The table below lists the densities of 13 crystals that contain germanium, as calculated with PBE in GPAW 26.7.0. The column of mean atomic mass is obtained from the formula of each crystal rather than from the calculations.

<table>
<tr><th>crystal</th><th>structure</th><th>density (g/cm³)</th><th>mean atomic mass (u)</th></tr>
<tr><td>Ti3Pt3Si2Ge</td><td>P-6</td><td>10.301</td><td>95</td></tr>
<tr><td>Co3PdGe4</td><td>C2/m</td><td>8.395</td><td>72</td></tr>
<tr><td>TiFe6Ge6</td><td>P6/mmm</td><td>7.711</td><td>63</td></tr>
<tr><td>Ga2Ge2Te5</td><td>Cm</td><td>5.927</td><td>103</td></tr>
<tr><td>SiGe6Pb</td><td>Amm2</td><td>5.439</td><td>84</td></tr>
<tr><td>Ge3TeSeS</td><td>Imm2</td><td>5.227</td><td>76</td></tr>
<tr><td>SiGe2C3</td><td>Cm</td><td>4.857</td><td>35</td></tr>
<tr><td>MgGeN2</td><td>P-6m2</td><td>4.575</td><td>31</td></tr>
<tr><td>SiGe</td><td>Pmna</td><td>3.786</td><td>50</td></tr>
<tr><td>Mg4SiGeO8</td><td>P3m1</td><td>3.469</td><td>23</td></tr>
<tr><td>GeO2</td><td>I-4m2</td><td>3.260</td><td>35</td></tr>
<tr><td>Si7Ge2C</td><td>Cm</td><td>3.150</td><td>35</td></tr>
<tr><td>Al8Si2GeC3</td><td>Cm</td><td>2.802</td><td>27</td></tr>
</table>

The density and the mean atomic mass rise together in most cases, though not in every pair of crystals. Co3PdGe4 departs from this trend. Its density is higher than that of Ga2Ge2Te5 (8.395 g/cm³ against 5.927 g/cm³), yet its mean atomic mass is lower (72 u against 103 u).

The lower density of Ga2Ge2Te5 relative to Co3PdGe4, despite its heavier atoms, follows from its volume per atom of 28.72 Å³, compared with 14.19 Å³. Density being mean atomic mass over volume per atom, no further explanation is required. A similar exception is presented by TiFe6Ge6 and SiGe6Pb. Of the two, TiFe6Ge6 has the higher density (7.711 g/cm³ and 5.439 g/cm³, respectively), while its mean atomic mass of 63 u is nonetheless lower than the value of 84 u obtained for SiGe6Pb. The atoms of SiGe6Pb take up more room than those of TiFe6Ge6, at 25.61 Å³ per atom compared with 13.56 Å³. Because density equals the mean atomic mass divided by the volume per atom, this is sufficient to make SiGe6Pb the less dense of the two, even though its atoms are heavier. The 3 crystals that contain carbon have a mean density of 3.603 g/cm³, compared with 5.809 g/cm³ for the remainder.

These calculations leave open whether each crystal can be prepared. Some of the structures considered are known only on paper.